Here are net spin moment per atom and band gap on the k-point mesh for 10 crystals of space group R3 that contain oxygen. The calculations used r2SCAN and were carried out in VASP. The input structures had been relaxed with PBE+U. Gaps under 0.1 eV are given as zero.

```
crystal    net moment per atom (μB)  gap on the k-point mesh (eV)
VAg7O6                         0.00                           0.5
Cr2AuBiO6                      0.40                           0.3
Ti2VCoO6                       0.00                           0.5
CaVSb2O6                       0.10                           0.4
FeNi2TeO6                      0.41                           0.0
Mn2NiWO6                       0.20                           1.4
Mn3SbO4F3                      0.00                           2.0
Mn3AsO4F3                      0.00                           2.2
FeNi2ReO6                      0.30                           0.2
Mn3PO4F3                       0.00                           3.0
```

The 3 crystals that contain nickel have a mean net spin moment per atom of 0.30 μB. The others have a mean of 0.07 μB. A larger band gap on the k-point mesh tends to go with a smaller net spin moment per atom. Mn2NiWO6 and VAg7O6 are one exception to this. The band gap on the k-point mesh of Mn2NiWO6 is larger (1.4 eV against 0.5 eV). Its net spin moment per atom is larger (0.20 μB against 0.00 μB).